## Band gap and volume per atom of crystals that contain magnesium

Here you will find calculated values of the band gap and volume per atom for 15 crystals that contain magnesium. The calculations were done with PBEsol in VASP.

\begin{tabular}{lrr}
\hline
crystal & band gap (eV) & volume per atom (Å³) \\
\hline
MgCu2GeTe4 (I-4) & 0.00 & 27.92 \\
MgSc3 (Imm2) & 0.00 & 23.23 \\
Mg2Cu (Fddd) & 0.00 & 17.62 \\
MgCdTe2 (P4/mmm) & 0.00 & 26.57 \\
NaMg5 (P-62m) & 0.00 & 23.84 \\
Mg2CuCl2O2 (I4/mmm) & 0.00 & 14.70 \\
LiMg2Au (P-3m1) & 0.00 & 17.97 \\
MgRuO3 (R-3) & 0.00 & 10.24 \\
MgGa2C2 (P-6m2) & 0.00 & 13.44 \\
Mg2GaNi3 (R-3m) & 0.00 & 13.45 \\
MgTiH3 (Cmcm) & 0.00 & 8.84 \\
MgMnO2 (R-3m) & 0.35 & 10.07 \\
MgZnCd4Te4Se2 (P3m1) & 0.45 & 30.74 \\
MgCd2HgSe2S2 (Pm) & 0.66 & 26.09 \\
Mg2ZnO3 (Immm) & 2.79 & 9.47 \\
\hline
\end{tabular}

The largest volume per atom in the table belongs to MgZnCd4Te4Se2, at 30.74 Å³. The smallest belongs to MgTiH3, at 8.84 Å³. There is no clear connection between the volume per atom and the band gap among these crystals. The mean volume per atom is 28.41 Å³ for the 3 crystals that contain tellurium and 15.75 Å³ for all the others.